### Computed minimum direct gaps across crystals of two elements

We ran LDA calculations in GPAW 26.7.0 for 14 crystals of two elements, and the table shows the resulting minimum direct gaps. The geometries going into these calculations come from a prior relaxation with PBEsol. Unlike the other columns, the mean atomic mass is worked out from the formula alone.

```
crystal,minimum direct gap (eV),mean atomic mass (u)
B2O3 (Cmc2_1),8.622,13.92
BeO (wurtzite),7.569,12.51
B2O3 (P3_121),6.508,13.92
SiO2 (Ama2),6.441,20.03
Sc2O3 (P-3m1),3.846,27.58
PbCl2 (Pnma),3.728,92.70
TeO2 (P4_12_12),2.917,53.20
Nb2O5 (Pmmn),2.856,37.97
Ta2O5 (Pmm2),2.575,63.13
Si3Ge (R3m),1.036,39.22
Bi2Se3 (Pnma),0.862,130.97
Si5Ge3 (Cm),0.764,44.79
Si3Ge (P-4m2),0.633,39.22
Na3Sb (P6_3/mmc),0.376,47.68
```

There is a general trend in the table for the mean atomic mass to be lower where the minimum direct gap is larger. The trend does not hold for PbCl2 and Si3Ge (P-4m2). PbCl2 has a larger minimum direct gap than Si3Ge (P-4m2) (3.728 eV and 0.633 eV). Its mean atomic mass of 92.70 u is still higher than the 39.22 u of Si3Ge (P-4m2). Of all entries, Na3Sb has the smallest minimum direct gap and B2O3 (Cmc2_1) the largest, at 0.376 eV and 8.622 eV respectively.